## Computed outward shift of the neighbours and maximum gap near the Fermi level of point defects in crystals that contain hydrogen

Below are the outward shift of the neighbours and maximum gap near the Fermi level of 14 point defects in crystals that contain hydrogen. All values were calculated at the PBEsol level with GPAW.

```
crystal,crystal structure,defect,mean outward shift of neighbours (Å),max. gap near the Fermi level (eV)
CaH2,Pnma,"Ca vacancy, cell of 23 atoms",0.40,2.226
CsRbH2,R-3m,"Rb vacancy, cell of 27 atoms",0.36,2.477
NaH,I4/mmm,"Na vacancy, +0.5% biaxial strain in the (001) plane, cell of 31 atoms",0.17,3.465
LiSrH3,cubic perovskite,"Li vacancy, cell of 39 atoms",0.04,1.559
NaBH4,P4_2/nmc,"Na vacancy, cell of 23 atoms",0.04,4.029
LiAlH4,I4_1/a,"Al-on-Li antisite, cell of 60 atoms",0.03,2.234
BaHCl,P4/nmm,"H vacancy, cell of 23 atoms",0.03,2.670
Sr2H2BrCl,P4mm,"Br-on-Cl antisite, cell of 24 atoms",0.01,3.555
AgH,wurtzite,"H vacancy, cell of 35 atoms",-0.13,0.301
CaMg3H8,Immm,"Mg vacancy (site 2 of 2), cell of 23 atoms",-0.15,1.698
Li2PdH4,I4/mmm,"Pd-on-Li antisite, cell of 28 atoms",-0.24,0.792
K3ZnH5,I4/mcm,"Zn vacancy, cell of 35 atoms",-0.64,2.263
AlHO2,–,"O vacancy (3-fold site), sheet, cell of 31 atoms",-1.03,4.558
GeH,–,"Ge vacancy, sheet, cell of 35 atoms",-2.53,0.313
```

In this set of crystals, the maximum gap near the Fermi level and the outward shift of the neighbours do not appear to be related in any clear way. At the upper end of the maximum gap near the Fermi level values is the O vacancy in AlHO2 with 4.558 eV. At the lower end is the H vacancy in AgH with 0.301 eV.